Each row is one of 12 point defects in crystals that contain nitrogen, with its calculated distance to the site's neighbours and change in volume per atom. The method was PET-MAD-S 1.6, and the program was UPET.

\begin{tabular}{lrrrr}
\hline
crystal & crystal structure & defect & mean distance to neighbours (Å) & change in volume (\%) \\
\hline
In8P3N5 & P3m1 & 11.1\% S & 2.564 & -0.29 \\
NaCNO & R3m & Cd-doped, cell of 32 atoms & 2.352 & 0.21 \\
Ti6CN5 & P2/m & 10\% P & 2.294 & 4.43 \\
TaNbN2 & Imm2 & 20\% Zr & 2.280 & 1.22 \\
Zr3HfTiN5 & R3m & 6.67\% C & 2.267 & 0.45 \\
NbN & WC type & 12.5\% Ta & 2.222 & -0.23 \\
TiMoN2 & P-3m1 & O-doped, cell of 36 atoms & 2.211 & 0.08 \\
ZrHfTi4N6 & C2/m & 8.33\% C & 2.185 & 0.72 \\
VWN2 & P-6m2 & 12.5\% O & 2.166 & 0.43 \\
Nb2N & CdI2 type & W-doped, cell of 27 atoms & 2.156 & -0.75 \\
Ti2Mo2CN & I-4m2 & O-doped, cell of 30 atoms & 2.123 & -0.23 \\
AlGa2N3 & P3m1 & 16.7\% O & 1.993 & 1.22 \\
\hline
\end{tabular}

At the top for distance to the site's neighbours stands In8P3N5 with 11.1% S, with 2.564 Å. At the bottom stands AlGa2N3 with 16.7% O, with 1.993 Å. Change in volume per atom and distance to the site's neighbours show no clear relation in this table.